The following entries cover 9 films with (100) faces that contain carbon. Their work function and density of states near the Fermi level are calculated values, obtained with LDA in CP2K 2026.2. The calculations start from structures relaxed beforehand with PBEsol.

```
crystal,crystal structure,film,work function (eV),DOS within 0.2 eV of the Fermi level (states/eV per atom)
Ti2Mo2CN3(100),Imm2,4.3 Å,4.280,0.655
Si9C(100),Imm2,5.5 Å,4.478,0.229
Si3Ge2C(100),I-4m2,9.1 Å,4.754,0.255
SiGe2C(100),Pmn2_1,6.2 Å,4.474,0.212
Si3GeC2(100),I-4m2,6.5 Å,4.638,0.196
VMoC(100),I-4m2,6.2 Å,4.768,0.904
Ti4CN(100),I-4m2,6.2 Å,3.643,0.761
Si2GeC(100),Pmn2_1,5.1 Å,4.904,0.447
Si5Ge3C2(100),Imm2,7.0 Å,4.687,0.156
```

The density of states near the Fermi level ranges from 0.156 states/eV per atom for Si5Ge3C2(100) to 0.904 states/eV per atom for VMoC(100). Within this set, knowing the work function of a crystal says little about its density of states near the Fermi level. The 6 crystals that contain silicon have a mean density of states near the Fermi level of 0.249 states/eV per atom, against 0.773 states/eV per atom for the others.